We calculated the maximum shift of a host atom and outward shift of the neighbours of 8 indium vacancies in crystals that contain arsenic with PBE. The calculations were run in GPAW 26.7.0, and the results are collected in the table below.

<table>
<tr><th>crystal</th><th>crystal structure</th><th>defect</th><th>max. shift of a host atom (Å)</th><th>mean outward shift of neighbours (Å)</th></tr>
<tr><td>AlInAs2</td><td>R3m</td><td>In vacancy, cell of 27 atoms</td><td>0.46</td><td>-0.32</td></tr>
<tr><td>In6As5P</td><td>P3m1</td><td>In vacancy (site 1 of 6), cell of 35 atoms</td><td>0.40</td><td>-0.34</td></tr>
<tr><td>Ga5In2As7</td><td>Cm</td><td>In vacancy (site 2 of 2), cell of 27 atoms</td><td>0.40</td><td>-0.34</td></tr>
<tr><td>AlGa2InAs4</td><td>R3m</td><td>In vacancy, cell of 31 atoms</td><td>0.39</td><td>-0.32</td></tr>
<tr><td>GaIn2As3</td><td>P3m1</td><td>In vacancy (site 2 of 2), cell of 23 atoms</td><td>0.33</td><td>-0.32</td></tr>
<tr><td>AlIn2As3</td><td>P3m1</td><td>In vacancy (site 2 of 2), cell of 23 atoms</td><td>0.32</td><td>-0.28</td></tr>
<tr><td>InAs</td><td>zinc blende</td><td>In vacancy, cell of 31 atoms</td><td>0.30</td><td>-0.30</td></tr>
<tr><td>AlIn3AsP3</td><td>Pm</td><td>In vacancy (site 1 of 3), cell of 31 atoms</td><td>0.29</td><td>-0.17</td></tr>
</table>

Of the crystals listed, the In vacancy in AlInAs2 has the largest maximum shift of a host atom, at 0.46 Å, and the In vacancy in AlIn3AsP3 has the smallest maximum shift of a host atom, at 0.29 Å. The outward shift of the neighbours and the maximum shift of a host atom tend to run in opposite directions here. Where the outward shift of the neighbours is larger, the maximum shift of a host atom is mostly smaller. Compare the In vacancy in AlInAs2 with the In vacancy in In6As5P: the outward shift of the neighbours of the In vacancy in AlInAs2 is larger (-0.32 Å against -0.34 Å), while its maximum shift of a host atom is larger (0.46 Å against 0.40 Å). This runs against the tendency.